Using GPAW with HSE06@PBE, we calculated the band gaps of 11 crystals that contain yttrium. The results are tabulated here. All structures had previously been relaxed at the LDA level. Unlike the other columns, the mean atomic mass comes from the formula alone. Some of these crystals exist only on paper, and calculations of this type cannot tell whether all of them can be made.

```
crystal          mean atomic mass (u)  band gap (eV)
La2YNbO7 (Ama2)                 51.97          4.865
YAlO3 (R-3c)                    32.78          7.085
NaYAsBr (R3m)                   66.68          2.720
Y3Al2In3N8 (Cm)                 48.57          2.654
YClO (P4/nmm)                   46.79          6.441
YAgTe2 (I-42d)                 112.99          2.415
LaYTa2O8 (P2)                   59.81          5.887
YBiTeO2 (I4mm)                  91.50          1.612
Y2InN3 (P-3m1)                  55.78          1.715
YAlGa2N4 (Pm)                   38.92          2.956
Y2Te2Se (P-6m2)                102.40          1.304
```

We find the smallest band gap for Y2Te2Se, 1.304 eV, and the largest for YAlO3, 7.085 eV. The data show a tendency for mean atomic mass to be lower where band gap is larger.

This does not hold for LaYTa2O8 and Y3Al2In3N8: LaYTa2O8 has the larger band gap (5.887 eV against 2.654 eV), but its mean atomic mass is higher (59.81 u against 48.57 u). An additional deviation involves NaYAsBr and Y2InN3. Despite a larger band gap of 2.720 eV against 1.715 eV for Y2InN3, NaYAsBr has a mean atomic mass of 66.68 u, which is higher than the value of 55.78 u for Y2InN3. The 5 crystals that contain oxygen have a mean band gap of 5.178 eV, the others 2.294 eV.